For this part of the report we calculated the density of states near the Fermi level and maximum atomic spin moment of 10 crystals of two elements using WC in Quantum ESPRESSO 7.5, and the results are collected in the table. The structures we used were relaxed beforehand with a different method, PBEsol.

| crystal | DOS within 0.2 eV of the Fermi level (states/eV per atom) | max. spin moment of an atom (μB) |
|---|---|---|
| CoRh2 (fluorite) | 1.786 | 0.000 |
| Fe3Pt (Cu3Au type) | 1.098 | 2.705 |
| Fe3Au (Cu3Au type) | 0.949 | 2.616 |
| Ni3Pt (Cmmm) | 1.616 | 0.761 |
| CoCu (Cmmm) | 0.965 | 1.682 |
| CoAg2 (I4/mmm) | 1.031 | 1.833 |
| VO2 (rutile) | 0.495 | 0.802 |
| Co3Rh2 (Fmmm) | 1.564 | 1.905 |
| CoAs (wurtzite) | 0.877 | 0.343 |
| CrAs (NiAs type) | 0.594 | 2.209 |

The largest maximum atomic spin moment we found belongs to Fe3Pt, at 2.705 μB. The smallest belongs to CoRh2, at 0.000 μB. Knowing the maximum atomic spin moment of a crystal in this table does not tell us much about its density of states near the Fermi level.